The table lists the Debye temperature and Poisson's ratio of 12 crystals that contain sodium, all calculated with SevenNet-0+D3(BJ) in SevenNet 0.13.0.

```
crystal              elastic Debye temperature (K)  Poisson's ratio
RbK3Na4Te4 (P-43m)                             104            0.405
Na3AlGeSe (Ima2)                               201            0.327
NaYSO (Pmm2)                                   214            0.400
Na3AlSiSe (Ima2)                               236            0.344
NaLi3Ta2Nb2O12 (Cm)                            259            0.392
Na2Nb4O11 (C2/m)                               327            0.316
Na2Sr6BiSbO12 (R-3)                            400            0.270
NaTaO2 (P6_3/mmc)                              447            0.300
NaNbO3 (R3c)                                   455            0.326
NaLiTa2O6 (R3)                                 462            0.248
NaLiMn2O4 (Pmm2)                               467            0.329
NaLiTa2O6 (Pmm2)                               486            0.306
```

At 0.405, the Poisson's ratio of RbK3Na4Te4 is the highest in the set. That of NaLiTa2O6 (R3), 0.248, is the lowest. Taken over the whole table, a lower Poisson's ratio is mostly found together with a higher Debye temperature. The tendency does not hold for NaLiMn2O4 and Na2Sr6BiSbO12. Of the two, NaLiMn2O4 has the higher Debye temperature (467 K against 400 K), while its Poisson's ratio is higher: 0.329 against 0.270. Another exception is NaLi3Ta2Nb2O12 compared with Na3AlGeSe. Although the Debye temperature of NaLi3Ta2Nb2O12 is higher (259 K versus 201 K), its Poisson's ratio (0.392) is higher than that of Na3AlGeSe (0.327). Consider NaLiTa2O6 (R3) and NaLiMn2O4: the Debye temperatures are nearly equal, 462 K and 467 K, but the Poisson's ratios are 0.248 and 0.329.